For 16 point defects in crystals that contain oxygen we calculated the outward shift of the neighbours and defect formation energy with MACE-MPA-0 in MACE 0.3.16, and the results are gathered in the table below.

| crystal | crystal structure | defect | mean outward shift of neighbours (Å) | defect formation energy (eV) |
|---|---|---|---|---|
| BPO4 | I-4 | P-on-B antisite, cell of 30 atoms | 0.11 | 4.631 |
| ScAlO3 | R3c | O vacancy, cell of 39 atoms | 0.14 | 6.391 |
| CuO | P4_2/mmc | Cu vacancy, cell of 31 atoms | 0.19 | −0.146 |
| ScInSi2O7 | C2 | O vacancy (site 2 of 4), cell of 32 atoms | 0.22 | 5.230 |
| ScGaIn2O6 | R3 | In-on-Sc antisite, cell of 40 atoms | 0.05 | 4.763 |
| GaInCu2O4 | P-3m1 | O vacancy (next to 1 Cu), cell of 31 atoms | −0.49 | 4.334 |
| ZrHf2TiO8 | P-42m | O vacancy (3-fold site), cell of 23 atoms | 0.09 | 5.195 |
| Si3SnO8 | Immm | Si vacancy (6-fold site), cell of 35 atoms | 0.15 | 12.956 |
| NaLiNb2O6 | R3 | Li vacancy, cell of 39 atoms | 0.12 | 4.137 |
| MgZn2O3 | P3m1 | O vacancy (site 6 of 6), cell of 35 atoms | −0.24 | 4.265 |
| MgGa4CdO8 | F-43m | Ga vacancy, cell of 27 atoms | 0.23 | 8.779 |
| BeO | wurtzite | O vacancy, cell of 35 atoms | 0.28 | 2.203 |
| Na3SbO3 | I-43m | Sb vacancy, cell of 27 atoms | 0.37 | 7.065 |
| SrCaTi2O6 | I-42m | Ti vacancy, cell of 39 atoms | 0.16 | 14.170 |
| Ba2ZrTiO6 | Fm-3m | O vacancy, cell of 29 atoms | 0.10 | 5.452 |
| ZrO2 | Pca2_1 | Zr vacancy, cell of 23 atoms | 0.23 | 4.519 |

Of all the crystals in the table, the Sb vacancy in Na3SbO3 has the largest outward shift of the neighbours at 0.37 Å, while the O vacancy in GaInCu2O4 has the smallest at −0.49 Å. In this table the outward shift of the neighbours and the defect formation energy show no clear relation to each other. Averaged over the 3 crystals that contain indium, the outward shift of the neighbours is −0.07 Å, compared with 0.15 Å for the rest. The defect energies are for neutral defects, with the atoms exchanged with the pure elements.